The mean nearest-neighbour distance and surface energy given here for 17 films that contain oxygen are results of MACE-MPA-0 calculations carried out with MACE.

| crystal | crystal structure | film | mean nearest-neighbour distance (Å) | surface energy (J/m²) |
|---|---|---|---|---|
| LaYO3(11-20) | P-3m1 | 3.8 Å | 2.207 | 0.944 |
| BaSrHf2O6(100) | I-42m | 8.8 Å | 2.145 | 1.196 |
| LiInO2(100) | I4_1/amd | 6.5 Å | 2.144 | 0.716 |
| In2O3(11-20) | R-3c | 11.0 Å | 2.128 | 1.223 |
| Mg3Zn2O5(010) | Immm | 8.5 Å | 2.127 | 0.712 |
| ScInO3(100) | C2/m | 23.0 Å | 2.078 | 0.882 |
| ZrHfO4(100) | Cmmm | 3.4 Å | 2.064 | 1.603 |
| SnO2(010) | Pbca | 14.5 Å | 2.042 | 1.198 |
| GaInO3(0001) | R-3 | 19.1 Å | 2.007 | 1.195 |
| Li2O(111) | antifluorite | 13.2 Å | 1.998 | 0.430 |
| HfO2(100) | C2/m | 6.3 Å | 1.983 | 1.578 |
| NbGaO4(010) | Cmmm | 13.4 Å | 1.974 | 0.267 |
| IrO2(100) | rutile | 9.0 Å | 1.967 | 1.730 |
| Li2TiO3(010) | Immm | 5.9 Å | 1.948 | 0.839 |
| AlInO3(11-20) | R3c | 10.4 Å | 1.923 | 1.236 |
| LiTaO3(11-20) | R3c | 7.7 Å | 1.911 | 1.219 |
| AlGaCu2O4(11-20) | P-3m1 | 5.9 Å | 1.846 | 0.962 |

No clear relation between the surface energy and the mean nearest-neighbour distance is seen in this table.